## Table of elastic constant C11, Young's modulus, elastic constant C44 and electronic permittivity for crystals with the fluorite structure that contain fluorine

The elastic constant C11, Young's modulus, elastic constant C44 and electronic permittivity shown here for 6 crystals with the fluorite structure that contain fluorine come from PBEsol calculations run in Quantum ESPRESSO.

\begin{tabular}{lrrrr}
\hline
crystal & C11 (GPa) & Young's modulus (GPa) & C44 (GPa) & electronic relative permittivity \\
\hline
PbF2 & 112.86 & 66 & 22.4 & 3.40 \\
BaF2 & 95.06 & 68 & 26.3 & 2.40 \\
CdF2 & 183.28 & 86 & 20.9 & 2.90 \\
SrF2 & 125.73 & 90 & 31.7 & 2.28 \\
MgF2 & 279.69 & 103 & 12.2 & 2.16 \\
CaF2 & 166.81 & 109 & 33.3 & 2.32 \\
\hline
\end{tabular}

The highest electronic permittivity in the table belongs to PbF2, at 3.40, and the lowest electronic permittivity belongs to MgF2, at 2.16. In most cases, the crystals with a higher Young's modulus show a lower electronic permittivity. Not every pair fits. The Young's modulus of CdF2 is higher than that of BaF2 (86 GPa against 68 GPa), and still the electronic permittivity of CdF2 is higher (2.90 against 2.40).